# Screening of crystals that contain boron by maximum instantaneous d-shell moments

This table brings together the maximum instantaneous d-shell moments of 11 crystals that contain boron. The numbers come from calculations with PBEsol+DMFT in w2dynamics. The crystal structures were relaxed beforehand with PBEsol. The calculations assume a paramagnet at 600 K. One column, the mean atomic mass, is simply worked out from the formula rather than calculated.

```
crystal  structure  mean atomic mass (u)  max. instantaneous moment of a d shell (μB)
MnB       I4_1/amd                    33                                         2.15
Co5B2         C2/c                    45                                         1.52
Fe6Si2B      P-62m                    45                                         2.09
CrB2        P6/mmm                    25                                         2.03
Mn2B        I4/mcm                    40                                         1.97
FeCo3B4         Pm                    34                                         1.76
Mn5B2         C2/c                    42                                         2.17
MnCrB2       I-4m2                    32                                         2.12
MnB2        P6/mmm                    26                                         2.32
Fe6Ge2B      P-62m                    55                                         2.20
MnFeB       P4/mbm                    41                                         2.03
```

Among these crystals, MnB2 has the largest maximum instantaneous d-shell moment, at 2.32 μB, while Co5B2 has the smallest maximum instantaneous d-shell moment, at 1.52 μB. We see no clear connection between the mean atomic mass and the maximum instantaneous d-shell moment across these crystals. The mean maximum instantaneous d-shell moment is 2.13 μB among the 6 crystals that contain manganese and 1.92 μB among the rest.